This brief covers 13 crystals that contain fluorine. For each, it gives net spin moment per atom and band gap. The values come from PBE calculations run in CP2K.

| crystal | structure | net moment per atom (μB) | band gap (eV) |
|---|---|---|---|
| Cs3FeF6 | Fm-3m | 0.50 | 1.818 |
| Cs2ZrNi3F12 | R-3m | 0.33 | 1.077 |
| Li4NiF7 | F-43m | 0.08 | 0.000 |
| Li2MnF6 | P4_2/mnm | 0.33 | 2.509 |
| Sr2Fe2S2OF2 | I4/mmm | 0.89 | 0.000 |
| K2MgCrF6 | I4/mmm | 0.40 | 1.192 |
| GaCuF4 | R-3m | 0.02 | 0.000 |
| CsLiCoF4 | P4/mmm | 0.43 | 0.000 |
| Tl3RuF6 | Fm-3m | 0.10 | 0.000 |
| CoF2 | P4_2/mnm | 0.00 | 0.805 |
| NiF2 | rutile | 0.00 | 1.546 |
| MgMn3F8 | Immm | 0.42 | 2.394 |
| LiInNi2F8 | I422 | 0.33 | 1.008 |

Knowing the band gap of a crystal here says little about its net spin moment per atom.